## Calculated change in volume per atom and distance to the site's neighbours for point defects in crystals that contain zinc

We report the change in volume per atom and distance to the site's neighbours of 13 point defects in crystals that contain zinc. All values were computed with r2SCAN in GPAW 26.7.0.

| crystal | crystal structure | defect | change in volume (%) | mean distance to neighbours (Å) |
|---|---|---|---|---|
| Zn4TeSe3 | P-43m | P-doped, cell of 32 atoms | −2.38 | 2.2930 |
| Zn3CdSe2S2 | P3m1 | 25% P | −1.83 | 2.4292 |
| HfZn2 | cubic Laves | 6.25% Cu | −0.51 | 2.5413 |
| ZnSnAsP | Pmm2 | 25% Si | −0.47 | 2.4839 |
| ZnS | P6_3mc | 4.17% P | 0.09 | 2.3052 |
| Zn2SiSnN4 | Pc | 25% Al | 0.73 | 1.8945 |
| ZnSiAs2 | I-42d | 25% Ga | 1.12 | 2.4392 |
| Zn5CdSe3S3 | P3m1 | Sb-doped, cell of 36 atoms | 2.13 | 2.5597 |
| Zn2TeSe | P3m1 | 12.5% Al | 2.20 | 2.5840 |
| ZnCd2S3 | P3m1 | Sb-doped, cell of 24 atoms | 2.46 | 2.7236 |
| Zn2Cd2TeS3 | P3m1 | 25% In | 5.67 | 2.6331 |
| Zn6Te5Se | P31m | 16.7% In | 6.21 | 2.9061 |
| Zn2BeS3 | P3m1 | 25% In | 6.67 | 2.6561 |

In most cases, the crystals with a larger change in volume per atom also have a larger distance to the site's neighbours. Zn2SiSnN4 with 25% Al and Zn3CdSe2S2 with 25% P form an exception. Zn2SiSnN4 with 25% Al leads in change in volume per atom, with 0.73 % against −1.83 %. Its distance to the site's neighbours is smaller nonetheless, with 1.8945 Å against 2.4292 Å.